**Ionisation energy, electron affinity and band gap of films with (010) faces**

Calculations with HSE06@PBE in GPAW give the ionisation energy, electron affinity and band gap shown here. The set holds 8 films with (010) faces. Each crystal structure was first relaxed with PBEsol, then used in these calculations.

```
crystal,crystal structure,film,ionisation energy (eV),electron affinity (eV),band gap (eV)
CaF2(010),Pnma,8.9 Å,9.5,0.9,8.543
MgZnO2(010),Pmc2_1,5.6 Å,6.9,3.1,3.828
AlBN2(010),Cm,5.4 Å,5.9,2.6,3.340
Ga2S3(010),Cc,9.6 Å,6.9,3.9,2.968
Cs2RbKS6(010),Cm,11.4 Å,5.1,2.6,2.534
GaInN2(010),Cm,10.1 Å,6.2,4.4,1.810
SiGeAs2O(010),Cc,12.7 Å,5.5,4.0,1.518
Ga4InAs2P3(010),Cm,5.9 Å,5.6,4.6,0.958
```

In most cases, the electron affinity is smaller when the band gap is larger. This is a tendency, not a law. MgZnO2(010) goes against this. Its band gap is larger than that of Cs2RbKS6(010), 3.828 eV against 2.534 eV. Yet its electron affinity is larger: 3.1 eV against 2.6 eV. Of the crystals listed, 3 contain gallium. On average their electron affinity is 4.3 eV, against 2.6 eV for the rest. At the top of the range is Ga4InAs2P3(010), with the largest electron affinity: 4.6 eV. At the bottom is CaF2(010), with 0.9 eV.